**Crystals that contain indium: bulk modulus, estimated Vickers hardness and elastic constant C44**

The bulk modulus, estimated Vickers hardness and elastic constant C44 were calculated for 14 crystals that contain indium. The method is SevenNet-l3i5. The program is SevenNet 0.13.0.

| crystal | structure | bulk modulus (GPa) | estimated Vickers hardness (GPa) | C44 (GPa) |
|---|---|---|---|---|
| GaIn3N4 | P3m1 | 133.32 | 8 | 48.8 |
| AlIn4N5 | R3m | 134.95 | 8 | 44.1 |
| Al3Ga2In2P7 | I-4m2 | 70.09 | 6 | 47.9 |
| InP | wurtzite | 60.27 | 5 | 32.1 |
| AlInAsP | P3m1 | 62.14 | 5 | 27.6 |
| In4P3N | P-43m | 60.33 | 4 | 34.3 |
| In3SbP2 | I-4m2 | 46.85 | 4 | 28.0 |
| In5As4P | R3m | 49.77 | 4 | 21.0 |
| In4Sb3P | P-4m2 | 41.45 | 2 | 18.6 |
| Al2GaInSb4 | R3m | 37.63 | 2 | 13.7 |
| GaInSb2 | P3m1 | 34.57 | 2 | 12.1 |
| InBSb2 | R3m | 43.53 | 2 | 15.8 |
| InSb | zinc blende | 37.68 | 2 | 14.6 |
| InSb | wurtzite | 36.49 | 2 | 10.0 |

Crystals with a higher elastic constant C44 mostly have a higher bulk modulus. Compare InP and AlInAsP. InP has a higher elastic constant C44, 32.1 GPa against 27.6 GPa. Yet its bulk modulus is lower, 60.27 GPa against 62.14 GPa. GaIn3N4 and Al3Ga2In2P7 have nearly the same elastic constant C44, 48.8 GPa and 47.9 GPa. Their bulk modulus differs clearly: 133.32 GPa against 70.09 GPa. Calculations like these cannot tell whether every crystal here can be made. Some are known only on paper.